This table covers 17 crystals that contain antimony. The columns give elastic constants C33, calculated with PBEsol using Quantum ESPRESSO. The mean atomic mass comes directly from the formula, not from the calculations.

```
crystal	mean atomic mass (u)	C33 (GPa)
B2SbP (R3m)	43.6	320
SnSb2O6 (P-31m)	50.9	98
Al4SbAs2P (R3m)	51.3	137
Al4SbAs3 (P3m1)	56.8	137
GaBSbP (P3m1)	58.3	237
Al2SbAs (R3m)	62.7	121
GaBSbAs (R3m)	69.3	192
InBSbP (P3m1)	69.6	207
Ga4SbAs2P (R3m)	72.7	135
AlInSbP (P3m1)	73.6	120
AlInSbP (P-4m2)	73.6	85
NaSbSe2 (R-3m)	75.7	53
SrMg2Sb2 (P-3m1)	76.0	68
In4SbAs2P (R3m)	95.2	100
AlHgSbSe (R3m)	107.1	96
GaIn2Sb3 (I-4m2)	110.8	67
Tl3SbSe3 (R3m)	138.8	30
```

The elastic constant C33 ranges from 30 GPa for Tl3SbSe3 to 320 GPa for B2SbP. The mean atomic mass and the elastic constant C33 tend to move in opposite directions. The tendency does not hold for InBSbP and SnSb2O6. InBSbP has a higher mean atomic mass (69.6 u vs. 50.9 u). Its elastic constant C33 is nonetheless higher (207 GPa vs. 98 GPa).